## Crystals that contain germanium: computed band gap and effective electron mass

We calculate the band gap and effective electron mass of 10 crystals that contain germanium with r2SCAN, using VASP, and collect the results in the table below. The structures come from a prior relaxation with PBEsol. Unlike the other columns, the mean atomic mass results from the formula alone.

| crystal | structure | band gap (eV) | mean atomic mass (u) | electron mass (mₑ) |
|---|---|---|---|---|
| Si3Ge5 | P-43m | 0.669 | 56 | 0.12 |
| GeSnN2 | Ima2 | 0.801 | 55 | 0.26 |
| MgZnGe2O6 | Cm | 2.433 | 33 | 0.32 |
| Si2GeSnO8 | Cmm2 | 3.183 | 31 | 0.33 |
| HfSi2GeO8 | Cmm2 | 3.375 | 36 | 0.46 |
| Si3Ge3N8 | Cc | 3.947 | 30 | 0.38 |
| GeO2 | C222_1 | 4.138 | 35 | 0.48 |
| Hf2GeO6 | C222 | 4.861 | 58 | 0.62 |
| SiGeO4 | P2_1 | 4.873 | 27 | 0.55 |
| SiGeCO6 | P2 | 5.078 | 23 | 0.62 |

The 7 crystals that contain oxygen have a mean effective electron mass of 0.48 mₑ, and the others have one of 0.25 mₑ. Crystals with a larger effective electron mass mostly have a larger band gap as well. A case that does not fit is the comparison of HfSi2GeO8 (effective electron mass 0.46 mₑ, band gap 3.375 eV) with Si3Ge3N8 (effective electron mass 0.38 mₑ, band gap 3.947 eV), where the larger effective electron mass is accompanied by a smaller band gap.

Whether each crystal can be made lies outside what these calculations show, and some exist only on paper.